### Table of elastic constant C13 and lattice thermal conductivity at 300 K for crystals that contain barium

I calculated the elastic constant C13 and lattice thermal conductivity at 300 K of 8 crystals that contain barium with PET-OMat-S, using UPET 0.3.1, and collected the results in the following table.

| crystal | structure | C13 (GPa) | lattice thermal conductivity at 300 K (W/(m K)) |
|---|---|---|---|
| Ba2PI | R-3m | 16 | 1 |
| Ba2PBr | R-3m | 15 | 2 |
| BaCaLi2Sb2 | P-3m1 | 16 | 2 |
| BaCaLi2Bi2 | P-3m1 | 14 | 2 |
| BaCd2P2 | P-3m1 | 29 | 4 |
| Ba2ZrTiO6 | P4mm | 78 | 5 |
| Ba2TiSnO6 | P4mm | 76 | 5 |
| Ba2HfTiO6 | P4mm | 79 | 6 |

At the top end, the lattice thermal conductivity at 300 K of Ba2HfTiO6 was 6 W/(m K). At the bottom end was Ba2PI, with a lattice thermal conductivity at 300 K of 1 W/(m K). Crystals with a higher elastic constant C13 tended to have a higher lattice thermal conductivity at 300 K as well. The trend was broken by Ba2PI and BaCaLi2Bi2: although the elastic constant C13 of Ba2PI (16 GPa) was higher than that of BaCaLi2Bi2 (14 GPa), its lattice thermal conductivity at 300 K (1 W/(m K)) was lower than that of BaCaLi2Bi2 (2 W/(m K)). Splitting the table into the 3 crystals that contain titanium and the rest gave a mean lattice thermal conductivity at 300 K of 5 W/(m K) for the first group and 2 W/(m K) for the second.